For 11 crystals that contain aluminium, the table gives the minimum optical phonon frequency, bulk modulus and density that MACE yields at the MACE-MPA-0 level.

```
crystal      structure  min. optical phonon at Γ (cm⁻¹)  bulk modulus (GPa)  density (g/cm³)
NbMnAlCo         F-43m                              211              175.66             7.30
ScAlIn2O6           R3                              135              169.80             5.66
TaAlN2           P-3m1                              134              266.82            10.01
Al2CoMo         P4/mmm                              113              171.68             6.53
Mn3Al2Co3N2       Pmmm                              103              184.55             6.59
TaAlCu            Imma                               95              189.73            10.40
La2MnAl8        P4/mmm                               91               72.47             4.09
AlCo2Sb         Pmn2_1                               90              134.65             7.78
Al6NiPt2Ru3       Cmmm                               66              203.79             9.28
Al6AsP5           P3m1                               58               94.36             2.57
ScAlAs2       I4_1/amd                               21               79.28             4.65
```

The density reaches its maximum for TaAlCu (10.40 g/cm³) and its minimum for Al6AsP5 (2.57 g/cm³). Crystals with a higher bulk modulus mostly have a higher density as well. One exception involves Al2CoMo and AlCo2Sb. The bulk modulus of Al2CoMo is higher (171.68 GPa against 134.65 GPa), but its density is lower (6.53 g/cm³ against 7.78 g/cm³). Calculations of this kind do not show whether all of these crystals can be made, and some of them exist only on paper.